**Worked example on crystals that contain molybdenum: mean nearest-neighbour distance, formation energy and net spin moment per atom**

The table below listed the mean nearest-neighbour distance, formation energy and net spin moment per atom of 6 crystals that contain molybdenum, all calculated with RPBE in the unnamed code.

\begin{tabular}{lrrrr}
\hline
crystal & structure & mean nearest-neighbour distance (Å) & formation energy (eV/atom) & net moment per atom (μB) \\
\hline
Ba2FeMoO6 & Fm-3m & 2.174 & -2.111 & 0.40 \\
Ba2MnMoO6 & I4/mmm & 2.177 & -2.198 & 0.50 \\
CoMo & P4/mmm & 2.560 & 0.133 & 0.69 \\
CoMo & R-3m & 2.673 & 0.273 & 0.41 \\
CoMo & CsCl type & 2.618 & 0.255 & 1.12 \\
Ba2CoMoO6 & Fm-3m & 2.165 & -2.026 & 0.30 \\
\hline
\end{tabular}

In this set, the formation energy ranged from -2.198 eV/atom for Ba2MnMoO6 to 0.273 eV/atom for CoMo (R-3m). When the crystals were compared by mean nearest-neighbour distance and by formation energy, a larger mean nearest-neighbour distance was mostly matched by a higher formation energy. One exception was Ba2MnMoO6. Its mean nearest-neighbour distance of 2.177 Å was larger than the 2.165 Å of Ba2CoMoO6, but its formation energy of -2.198 eV/atom was lower than the -2.026 eV/atom of Ba2CoMoO6. The 3 crystals that contain oxygen had a mean formation energy of -2.112 eV/atom, against 0.220 eV/atom for the rest.